Here are 18 crystals of three elements with their formation energy, volume per atom and density. Every value was computed with PET-OMat-S, and the runs were done in UPET 0.3.1.

| crystal | structure | formation energy (eV/atom) | volume per atom (Å³) | density (g/cm³) |
|---|---|---|---|---|
| VCrB2 | Amm2 | −0.6954 | 8.685 | 5.95 |
| BeAlB | half-Heusler | −0.0673 | 10.183 | 2.54 |
| TiNb3N4 | Pmm2 | −1.2267 | 10.627 | 7.47 |
| Ta2Nb5C7 | C2/m | −0.5587 | 11.375 | 9.49 |
| ThAl4C4 | I4/m | −0.2393 | 12.674 | 5.65 |
| TaNb2B2 | P4/mbm | −0.6461 | 12.826 | 10.06 |
| ScCo6Ge6 | P6/mmm | −0.3537 | 13.229 | 8.06 |
| TaCo2Cu | P3m1 | 0.2477 | 13.284 | 11.32 |
| W4Si7Ge | Pm | −0.2690 | 13.882 | 10.01 |
| LiCuS | P-42m | −0.7185 | 14.387 | 3.95 |
| NbAl2Ru3 | Cmmm | −0.6069 | 14.457 | 8.62 |
| Pd4SiGe3 | R3 | −0.3628 | 15.788 | 8.83 |
| Zr2AlC | P6_3/mmc | −0.7049 | 17.392 | 5.29 |
| LiMgAs | half-Heusler | −0.7456 | 19.923 | 2.95 |
| LaFeSi | P4/nmm | −0.5830 | 20.244 | 6.09 |
| InCuSe2 | C2/m | −0.2712 | 21.410 | 6.52 |
| Hg4PbS5 | Imm2 | −0.1643 | 28.657 | 6.78 |
| CsHgCl3 | cubic perovskite | −1.3356 | 31.490 | 4.64 |

There is no clear link between the volume per atom and the density in these results. We compute density as mean atomic mass over volume per atom. Taking mass in u and volume in Å³, the ratio times 1.6605 gives g/cm³.